### Table of change in volume per atom and distance to the site's neighbours for point defects in crystals that contain mercury

Here the calculated change in volume per atom and distance to the site's neighbours are shown for 13 point defects in crystals that contain mercury. The values come from PET-OMat-S calculations carried out in UPET.

| crystal | crystal structure | defect | change in volume (%) | mean distance to neighbours (Å) |
|---|---|---|---|---|
| LaHg2 | P6/mmm | Ca-doped, −3% biaxial strain in the (0001) plane, cell of 36 atoms | 0.03 | 3.5136 |
| MnHgO3 | cubic perovskite | 25% Ag | -0.19 | 2.7543 |
| Zn3CdHg2S6 | P3m1 | Ga-doped, cell of 36 atoms | 0.95 | 2.3809 |
| Cd2HgSeS2 | P3m1 | 12.5% In | 0.61 | 2.5856 |
| HgCdSe2 | P-4m2 | Sb-doped, +0.5% biaxial strain in the (001) plane, cell of 32 atoms | 1.23 | 2.8093 |
| TaHg3 | Cu3Au type | 8.33% Pb | 1.82 | 3.1112 |
| Ag5Hg | P3m1 | 10% Au | -0.04 | 2.9618 |
| CdHg4S5 | Imm2 | 10% As | 1.37 | 2.5933 |
| Hg2PI | R3m | 25% Se | 3.23 | 2.8065 |
| CdHgTeS | P3m1 | 11.1% V, +0.8% biaxial strain in the (0001) plane | -0.35 | 2.5564 |
| Ca2CdHgS4 | P3m1 | 25% P | 1.12 | 2.7159 |
| Cd5HgSeS5 | P31m | 20% As | 2.35 | 2.6280 |
| Cd5HgTe3S3 | P3m1 | 16.7% Bi | 0.37 | 2.9585 |

Of the crystals in the table, Hg2PI with 25% Se has the largest change in volume per atom, at 3.23 %, and CdHgTeS with 11.1% V has the smallest, at -0.35 %. Knowing the change in volume per atom of a crystal in this set says little about its distance to the site's neighbours.